I calculated mean nearest-neighbour distance and density of states near the Fermi level for 8 crystals that contain tungsten with LDA, using VASP. The results are collected in the table below.

| crystal | structure | mean nearest-neighbour distance (Å) | DOS within 0.2 eV of the Fermi level (states/eV per atom) |
|---|---|---|---|
| Nb3Al2W3 | Pmm2 | 2.5652 | 0.86 |
| VWO4 | Cmmm | 1.9170 | 0.56 |
| TaWMo3N5 | P3m1 | 2.1541 | 0.43 |
| VW3CN3 | P3m1 | 2.1343 | 0.40 |
| WS2 | CdI2 type | 2.4056 | 0.36 |
| ZrWN | Cm | 2.1072 | 0.34 |
| TiWSe2S2 | P-6m2 | 2.4561 | 0.25 |
| Nb4WCN4 | P3m1 | 2.1866 | 0.22 |

Of all the crystals, Nb3Al2W3 has the highest density of states near the Fermi level, at 0.86 states/eV per atom, and Nb4WCN4 has the lowest, at 0.22 states/eV per atom. Comparing the density of states near the Fermi level with the mean nearest-neighbour distance, I find no consistent pattern.

I note that calculations like these cannot tell which of the crystals can be made. Some of them exist only on paper.